Films with (001) faces: work function and density of states near the Fermi level

The table below covers 17 films with (001) faces. The work function and density of states near the Fermi level in it were calculated with PW91, using VASP. Just so it's clear, the relaxation of the structures was done earlier, with PBEsol.

| crystal | crystal structure | film | work function (eV) | DOS within 0.2 eV of the Fermi level (states/eV per atom) |
|---|---|---|---|---|
| TiNiSi2(001) | Pmmn | 9.7 Å | 3.6 | 0.673 |
| WSi2(001) | I4/mmm | 11.7 Å | 4.5 | 0.500 |
| TaC(001) | – | 9 Å, Ta at the surface | 3.5 | 0.314 |
| Ta2WSi6(001) | C222 | 19.6 Å | 4.1 | 0.491 |
| MnAl2ReSn2(001) | P-4m2 | 18.3 Å | 4.6 | 0.412 |
| NiSi(001) | – | 8 Å, Ni at the surface | 4.4 | 0.436 |
| W(001) | bcc | 6.3 Å | 4.2 | 1.194 |
| WGe2(001) | I4/mmm | 16.4 Å | 4.5 | 0.610 |
| HfSi(001) | Pnma | 10.4 Å | 4.1 | 0.626 |
| W3Mo2(001) | C2/m | 14.9 Å | 3.9 | 0.690 |
| ZnBeHg2(001) | P2_1 | 6.3 Å | 4.3 | 0.467 |
| HfTaC2(001) | – | 9 Å, Hf at the surface | 3.3 | 0.258 |
| ScN(001) | rock salt | 13.4 Å | 3.6 | 0.016 |
| AuPt3(001) | C2/c | 9.1 Å | 5.6 | 1.270 |
| Ni2PtSi3(001) | – | 8 Å, Pt at the surface | 4.7 | 0.367 |
| Ni2PdSi3(001) | – | 8 Å, Pd at the surface | 4.6 | 0.414 |
| ScSe(001) | rock salt | 21.6 Å | 3.2 | 0.577 |

Among these crystals, AuPt3(001) has the highest density of states near the Fermi level, 1.270 states/eV per atom, while ScN(001) has the lowest, 0.016 states/eV per atom. For density of states near the Fermi level and work function, there's no clear pattern across the table.